Entries: 15 nitrogen interstitials. Columns: defect formation energy and density of states near the Fermi level, as calculated with PBE in VASP 6.6.1.

```
crystal     crystal structure                            defect  defect formation energy (eV)  DOS within 0.4 eV of the Fermi level (states/eV per atom)
Fe3N                   P6_322  N interstitial, cell of 25 atoms                           0.5                                                        0.9
AlRu                CsCl type  N interstitial, cell of 33 atoms                           0.7                                                        0.7
TiAl4Cu                 I-4m2  N interstitial, cell of 25 atoms                          −0.2                                                        0.5
SrPd2             cubic Laves  N interstitial, cell of 25 atoms                           1.4                                                        0.4
In2Ag                  I4/mcm  N interstitial, cell of 25 atoms                           1.7                                                        0.4
TaW2N3                  P-6m2  N interstitial, cell of 25 atoms                           3.4                                                        0.4
ZrSi                     Cmcm  N interstitial, cell of 25 atoms                           0.6                                                        0.4
FeSi2                  P4/mmm  N interstitial, cell of 25 atoms                           1.4                                                        0.4
MnTe                NiAs type  N interstitial, cell of 37 atoms                           1.9                                                        0.3
TaNbC2                   R-3m  N interstitial, cell of 33 atoms                           3.9                                                        0.3
HfTi2CN2               I4/mmm  N interstitial, cell of 31 atoms                           2.7                                                        0.3
Ti2Ta3NbC6                 Pm  N interstitial, cell of 25 atoms                           3.9                                                        0.3
Zr2CN                  P4/mmm  N interstitial, cell of 33 atoms                           2.9                                                        0.2
NbWMoSi6                 Imm2  N interstitial, cell of 28 atoms                           2.1                                                        0.2
TiB2                   P6/mmm  N interstitial, cell of 25 atoms                           4.7                                                        0.2
```

In most cases a higher defect formation energy comes with a lower density of states near the Fermi level. The N interstitial in TaW2N3 and the N interstitial in MnTe run against this: the N interstitial in TaW2N3 has the higher defect formation energy (3.4 eV against 1.9 eV), yet its density of states near the Fermi level is higher, 0.4 states/eV per atom against 0.3 states/eV per atom. For each defect: neutral charge, atoms added or removed via the pure elements.